## Comparing shear modulus, minimum direct gap and longitudinal speed of sound across crystals that contain niobium

In this section we compare 20 crystals that contain niobium. With PBE in the unnamed plane-wave code, we calculate their shear modulus, minimum direct gap and longitudinal speed of sound, which the table lists. The mean atomic mass does not come from the calculations. It follows directly from the chemical formula.

| crystal | structure | mean atomic mass (u) | shear modulus (GPa) | minimum direct gap (eV) | longitudinal speed of sound (km/s) |
|---|---|---|---|---|---|
| TaNb2N3 | Cm | 68 | 238.80 | 0.7 | 7.862 |
| Ca2NbBiO6 | Amm2 | 48 | 13.22 | 3.2 | 4.180 |
| Lu2TaNbO8 | P2 | 63 | 42.99 | 3.8 | 4.288 |
| NbRuSb | half-Heusler | 105 | 66.01 | 1.4 | 5.389 |
| Sr2NbBiO6 | Amm2 | 57 | 12.76 | 3.4 | 3.757 |
| NaNbO3 | R3c | 33 | 41.32 | 2.9 | 5.947 |
| LiNbO3 | R-3 | 30 | 33.63 | 4.0 | 5.442 |
| NaNbO3 | R-3 | 33 | 37.83 | 4.1 | 5.573 |
| AgNbO3 | Fd-3m | 50 | 49.78 | 1.6 | 5.711 |
| TaNbAg2O6 | P4/m | 59 | 83.38 | 1.4 | 5.967 |
| NbVZnCdO7 | P1 | 39 | 27.51 | 2.9 | 5.037 |
| Li2NbBiO6 | R3 | 41 | 19.52 | 1.5 | 4.003 |
| Sr2MgNb2PbO9 | P-3m1 | 49 | 74.84 | 3.1 | 6.181 |
| NaNbO3 | cubic perovskite | 33 | 103.41 | 2.4 | 8.593 |
| Li2TaNbO6 | P4/m | 38 | 99.02 | 2.4 | 7.116 |
| Li2TaNbO6 | R-3 | 38 | 98.14 | 3.0 | 6.815 |
| Na2TaNbO6 | P4/m | 42 | 106.87 | 2.2 | 7.008 |
| Li2NbBiO6 | R-3 | 41 | 74.63 | 1.6 | 6.077 |
| Sr3LiNbO6 | R-3c | 42 | 46.93 | 3.4 | 5.653 |
| HfNbCrN3 | P3m1 | 61 | 97.67 | 0.3 | 6.130 |

Of all the crystals here, NaNbO3 (cubic perovskite) shows the highest longitudinal speed of sound, at 8.593 km/s, while Sr2NbBiO6 shows the lowest longitudinal speed of sound, at 3.757 km/s. The longitudinal speed of sound and the shear modulus mostly rise together: a higher longitudinal speed of sound usually comes with a higher shear modulus. NaNbO3 (R3c) does not follow this trend. Its longitudinal speed of sound is higher than that of NbRuSb (5.947 km/s against 5.389 km/s), but its shear modulus is lower (41.32 GPa against 66.01 GPa). LiNbO3 and Lu2TaNbO8 also break the trend. The longitudinal speed of sound of LiNbO3 is higher (5.442 km/s versus 4.288 km/s), yet LiNbO3 has a lower shear modulus, 33.63 GPa against 42.99 GPa. For the longitudinal speed of sound, we find a mean of 4.504 km/s among the 4 crystals that contain bismuth and a mean of 6.170 km/s among the others.